Worked example: densities of states near the Fermi level of crystals that contain sulfur

The values in the table are not measured but calculated: densities of states near the Fermi level for 11 crystals that contain sulfur, obtained with PW91 in SIESTA. The crystal structures used here had been relaxed beforehand with PBEsol. No calculation is needed for the mean atomic mass, which is determined by the formula alone.

| crystal | structure | DOS within 0.2 eV of the Fermi level (states/eV per atom) | mean atomic mass (u) |
|---|---|---|---|
| Li2Fe2CS | P4mm | 0.505 | 28 |
| Li2Ni2CS | P4mm | 0.412 | 29 |
| Al3GaS4 | I-42m | 0.070 | 35 |
| Y2Ni2S3O3 | P-4m2 | 0.335 | 44 |
| NaSr2NbS6 | Fm-3m | 0.783 | 48 |
| CaTi2PbS6 | P4/mmm | 0.300 | 54 |
| NaSr2TaS6 | Fm-3m | 0.767 | 57 |
| NaSr2OsS6 | Fm-3m | 0.892 | 58 |
| SrTi2PbS6 | P4/mmm | 0.296 | 58 |
| WSO | Cmmm | 0.351 | 77 |
| Cd5TeSe2S2 | R-3m | 0.141 | 91 |

Of the crystals in the table, NaSr2OsS6 has the highest density of states near the Fermi level, 0.892 states/eV per atom, and Al3GaS4 the lowest, 0.070 states/eV per atom. Comparing the mean atomic mass and the density of states near the Fermi level column, we find no clear trend between them. Splitting the table helps: the 3 crystals that contain sodium average 0.814 states/eV per atom in density of states near the Fermi level, while the others average 0.301 states/eV per atom. With mean atomic masses of 57 u and 58 u, NaSr2TaS6 and SrTi2PbS6 are close in mean atomic mass, but their densities of states near the Fermi level (0.767 states/eV per atom and 0.296 states/eV per atom) are not.